We ran PBEsol+D3(BJ) calculations in GPAW on 12 crystals of four elements, and the table shows the resulting volume per atom, formation energy, minimum direct gap and density.

| crystal | structure | volume per atom (Å³) | formation energy (eV/atom) | minimum direct gap (eV) | density (g/cm³) |
|---|---|---|---|---|---|
| SrCaAsI | Pmm2 | 41.48 | −1.1801 | 1.058 | 3.30 |
| CsBa2PBr2 | P-6m2 | 36.84 | −1.7348 | 1.265 | 4.50 |
| CsBa2PCl2 | P-6m2 | 34.36 | −1.8016 | 1.284 | 4.10 |
| MgCd3TeSe3 | P3m1 | 28.22 | −0.5487 | 0.679 | 5.34 |
| AlCdAsSe | R3m | 24.38 | −0.4187 | 1.167 | 4.99 |
| AlTlAsP | R3m | 24.10 | −0.0743 | 0.335 | 5.81 |
| ZnAlAsSe | R3m | 22.00 | −0.4815 | 1.450 | 4.65 |
| Ga2Au2TeS3 | C2 | 21.95 | −0.3425 | 0.934 | 7.16 |
| AlGa2InP4 | P-4m2 | 21.16 | −0.3284 | 1.339 | 3.97 |
| Al2BAsP2 | I-4m2 | 17.58 | −0.1788 | 0.624 | 3.17 |
| KBa2BrO6 | Fm-3m | 14.56 | −1.5477 | 1.531 | 5.58 |
| Li2ZnGeO4 | C2/m | 8.74 | −1.9138 | 2.906 | 5.13 |

Looking at the formation energy, the values span from −1.9138 eV/atom for Li2ZnGeO4 to −0.0743 eV/atom for AlTlAsP. On the whole, the formation energy runs against the minimum direct gap: where the minimum direct gap is larger, the formation energy tends to be lower.

AlGa2InP4 and SrCaAsI break the pattern: AlGa2InP4 has the larger minimum direct gap of the two (1.339 eV versus 1.058 eV), and still its formation energy (−0.3284 eV/atom) is higher than that of SrCaAsI (−1.1801 eV/atom). Taken as a group, the 3 crystals that contain barium have a mean formation energy of −1.6947 eV/atom, the others one of −0.6074 eV/atom.